**Computed values: volume per atom, density and shear modulus of crystals of three elements**

The table covers 8 crystals of three elements. Its columns give the volume per atom, density and shear modulus. Every value comes from a calculation with PET-OMat-S in UPET 0.3.1.

```
crystal   structure  volume per atom (Å³)  density (g/cm³)  shear modulus (GPa)
Ta2WN3          P-6                11.331             14.4                  157
PdIrGe           Pm                15.412             13.3                   43
HfMo2N3       P-3m1                10.677             10.7                   98
NbCo6Mo      P4/mmm                11.789              9.6                  117
CuAg5Sn2       Pmm2                18.694              9.3                   12
Ni2RuSi6     I4/mmm                13.941              5.1                   36
YSc2N3        P-3m1                12.580              4.9                  134
Al4PN3          R3m                12.616              3.0                   79
```

Where the volume per atom is larger, the shear modulus is mostly lower. YSc2N3 and HfMo2N3 break the tendency. With 12.580 Å³, the volume per atom of YSc2N3 is larger than the 10.677 Å³ of HfMo2N3. Its shear modulus, 134 GPa, is higher than the 98 GPa of HfMo2N3.

The crystals that contain nitrogen number 4. They have a mean shear modulus of 117 GPa. For the rest it is 52 GPa. In shear modulus, Ta2WN3 leads the table with 157 GPa. CuAg5Sn2 comes last with 12 GPa.